Values of work function, density of states near the Fermi level and surface energy were calculated for 9 films with (001) faces that contain silicon using LDA in Quantum ESPRESSO 7.5 and are tabulated here.

```
crystal	crystal structure	film	work function (eV)	DOS within 0.2 eV of the Fermi level (states/eV per atom)	surface energy (J/m²)
TiSi2(001)	Fddd	4.2 Å	4.2	0.76	2.161
TiVSi4(001)	P2/c	5.8 Å	4.9	0.64	2.350
WSiGe(001)	Cmcm	4.6 Å	4.9	0.91	2.204
Co2NiSi6(001)	Immm	11.2 Å	5.2	0.44	2.080
TiSi(001)	Pnma	9.9 Å	4.3	0.83	2.853
HfSi(001)	Pnma	5.2 Å	4.4	0.90	2.674
PdSi(001)	Pnma	9.1 Å	4.9	0.47	1.915
LaSi(001)	Pnma	11.9 Å	3.4	0.93	1.278
VSi2(001)	Fddd	12.5 Å	4.4	0.73	2.378
```

There is an inverse tendency: where the density of states near the Fermi level is higher, the work function is usually smaller. One exception is WSiGe(001) compared with TiSi2(001). Its density of states near the Fermi level of 0.91 states/eV per atom exceeds the 0.76 states/eV per atom of TiSi2(001), while its work function of 4.9 eV is larger than the 4.2 eV of TiSi2(001). Across the table, LaSi(001) is at the top end of the density of states near the Fermi level range with 0.93 states/eV per atom, and Co2NiSi6(001) is at the bottom end with 0.44 states/eV per atom.